# Calculated lattice parameter b, static permittivity and lattice parameter a of crystals of space group Pbam that contain oxygen

For 6 crystals of space group Pbam that contain oxygen, the lattice parameter b, static permittivity and lattice parameter a were calculated with PBE in VASP. The values are collected in the following table.

| crystal | b (Å) | static relative permittivity | a (Å) |
|---|---|---|---|
| Mg2SnO4 | 9.94 | 11.13 | 5.21 |
| Ta2O5 | 12.02 | 13.10 | 5.78 |
| Ca2SnO4 | 9.84 | 13.17 | 5.80 |
| Ca2PbO4 | 9.93 | 15.29 | 5.89 |
| Ba2SnO4 | 10.67 | 17.35 | 6.49 |
| Ba2PbO4 | 10.75 | 20.00 | 6.56 |

Within this set, the lattice parameter b does not follow the lattice parameter a in any clear way. Splitting the table by whether the crystals contain tin gives a mean lattice parameter b of 10.15 Å for those 3 and 10.90 Å for the rest.